## Band gaps of crystals that contain tin

For 9 crystals that contain tin, the table gives the band gaps as obtained from revPBE calculations carried out with SIESTA. These calculations start from structures relaxed with r2SCAN, not with the method used for the properties themselves. No calculation enters the mean atomic mass. It follows from the formula of each crystal. A calculation of this kind does not establish that a crystal can be made, and some of the crystals considered here exist only on paper.

| crystal | band gap (eV) | mean atomic mass (u) |
|---|---|---|
| Si7SnC8 (R3m) | 0.43 | 26 |
| HfSnO4 (I4_1md) | 2.26 | 60 |
| Nb3Sn (Pm-3n) | 0.00 | 99 |
| Si4GeSn3 (P2) | 0.00 | 68 |
| Hf3SnO8 (P2/m) | 3.16 | 65 |
| InCuAu2Sn (P3m1) | 0.00 | 138 |
| ZnSnTeSe (Pm) | 0.00 | 98 |
| Si14Ge4SnC (P1) | 0.39 | 41 |
| Si7Ge2Sn (Cm) | 0.35 | 46 |

Crystals with a higher mean atomic mass tend to have a smaller band gap, although the trend is not without exceptions. The trend does not hold for Hf3SnO8 and Si14Ge4SnC. With 65 u, Hf3SnO8 has the higher mean atomic mass (against 41 u for Si14Ge4SnC), but its band gap is larger: 3.16 eV against 0.39 eV.